# Product of resistivity and mean free path and volume per atom of crystals of space group Fmmm from calculation

For 6 crystals of space group Fmmm I calculated the product of resistivity and mean free path and volume per atom with PBEsol, running the calculations in VASP 6.6.1. The results are in the table that follows.

| crystal | resistivity × mean free path (×10⁻¹⁶ Ω m²) | volume per atom (Å³) |
|---|---|---|
| TiW2 | 6.144 | 15.69 |
| TaW4 | 9.384 | 16.04 |
| Al2Mo | 7.829 | 15.33 |
| HfMoSi | 13.564 | 15.87 |
| Al | 6.947 | 18.24 |
| NbMoSi | 10.516 | 15.05 |

As far as this table goes, the volume per atom does not follow the product of resistivity and mean free path in any recognisable way. The 3 crystals that contain molybdenum have a mean volume per atom of 15.42 Å³, the others one of 16.66 Å³. I find the largest volume per atom for Al, 18.24 Å³, and the smallest for NbMoSi, 15.05 Å³.